**Films with (100) faces: work function, net spin moment per atom, density of states near the Fermi level and surface energy**

The table lists the work function, net spin moment per atom, density of states near the Fermi level and surface energy of 14 films with (100) faces, calculated with PBE in the unnamed code.

```
crystal       crystal structure    film  work function (eV)  net moment per atom (μB)  DOS within 0.2 eV of the Fermi level (states/eV per atom)  surface energy (J/m²)
VMnO4(100)               Pmn2_1   7.2 Å                5.71                       0.7                                                       0.20                   0.73
Mn2AlSb(100)               P2_1   4.9 Å                4.27                       1.6                                                       0.79                   0.80
TiRuO4(100)                Cmmm   6.5 Å                5.72                       0.3                                                       0.42                   0.74
CaMn5S6(100)               C2/m   5.5 Å                4.50                       1.8                                                       0.45                   0.68
TaMn(100)                  Cmmm   6.4 Å                3.65                       1.1                                                       0.92                   2.35
TiNbO4(100)               I-4m2   5.9 Å                3.69                       0.1                                                       0.32                   0.64
FeCoB2(100)              Pmn2_1   9.0 Å                5.01                       0.3                                                       0.60                   3.00
FeNi3(100)               I4/mmm   3.5 Å                4.72                       1.3                                                       1.26                   2.28
FeCo(100)                  Cmmm   8.5 Å                4.04                       2.3                                                       1.06                   2.55
Mn2AlAs(100)               P2_1   9.4 Å                4.23                       1.1                                                       0.71                   1.35
Co2Cu(100)               I4/mmm   5.1 Å                4.37                       1.2                                                       0.89                   2.03
Fe2CoNi(100)               Imm2   7.4 Å                4.22                       2.0                                                       0.91                   2.17
FeMoAs2(100)             Pmn2_1   8.4 Å                4.47                       0.6                                                       0.81                   1.42
CrCoSi2(100)               P2_1  13.7 Å                4.72                       0.2                                                       0.79                   2.44
```

Of all the crystals listed, FeCoB2(100) has the highest surface energy (3.00 J/m²) and TiNbO4(100) the lowest (0.64 J/m²). On the whole, the density of states near the Fermi level is higher where the surface energy is higher. FeCoB2(100) goes against this tendency. Its surface energy is higher than that of Co2Cu(100) (3.00 J/m² against 2.03 J/m²), yet its density of states near the Fermi level, 0.60 states/eV per atom, is lower than the 0.89 states/eV per atom of Co2Cu(100). Splitting the table, the 5 crystals that contain cobalt give a mean surface energy of 2.44 J/m² and the remaining ones 1.22 J/m².